I ran 10 crystals with the half-Heusler structure through VASP at the r2SCAN level. The table gives their effective electron mass and lattice parameter a.

| crystal | electron mass (mₑ) | a (Å) |
|---|---|---|
| TaCoSi | 1.49 | 5.59 |
| TaTlPt | 0.76 | 6.28 |
| HfPtSn | 0.76 | 6.34 |
| TiAlAu | 0.73 | 6.07 |
| HfPdSi | 0.68 | 6.03 |
| HfPdGe | 0.66 | 6.09 |
| TaInPt | 0.23 | 6.23 |
| NbRhGe | 0.22 | 5.94 |
| TaGaPt | 0.22 | 6.02 |
| TaAlPt | 0.18 | 6.04 |

I see no clear link between effective electron mass and lattice parameter a in this table.